Formation energy, mean nearest-neighbour distance and density for a set of crystals that contain phosphorus

The table lists the formation energy, mean nearest-neighbour distance and density of 7 crystals that contain phosphorus, calculated with HSE06 in the unnamed code. Note on the mass column: these values follow from the formulas and are not calculated results.

| crystal | structure | mean atomic mass (u) | formation energy (eV/atom) | mean nearest-neighbour distance (Å) | density (g/cm³) |
|---|---|---|---|---|---|
| B5As2PN2 | R3m | 26 | -0.038 | 1.7574 | 4.4 |
| Al5As2PN2 | R3m | 34 | -0.571 | 2.1220 | 3.4 |
| Ga5As2PN2 | R3m | 56 | -0.177 | 2.1545 | 5.3 |
| Ga3CuP2Te2 | P-4m2 | 74 | -0.429 | 2.4597 | 5.2 |
| In5As2PN2 | R3m | 78 | 0.048 | 2.3556 | 5.8 |
| Ga4Sb3P | P-43m | 84 | -0.265 | 2.5155 | 5.3 |
| GePbP2 | I-42d | 85 | 0.112 | 2.4793 | 6.0 |

The formation energy mostly follows the density: crystals with a higher density generally show a higher formation energy. The trend does not hold for Ga4Sb3P and B5As2PN2. Although Ga4Sb3P has the higher density, 5.3 g/cm³ compared with 4.4 g/cm³, its formation energy of -0.265 eV/atom is lower than that of B5As2PN2, -0.038 eV/atom. Consider B5As2PN2 -0.038 eV/atom, Al5As2PN2 -0.571 eV/atom, Ga5As2PN2 -0.177 eV/atom, In5As2PN2 0.048 eV/atom. Moving one element down its group changes the formation energy, but not always in the same direction. Of the crystals in the table, GePbP2 has the highest formation energy (0.112 eV/atom) and Al5As2PN2 has the lowest formation energy (-0.571 eV/atom). These results do not tell us whether each crystal can actually be made. Some of them are known only from calculations.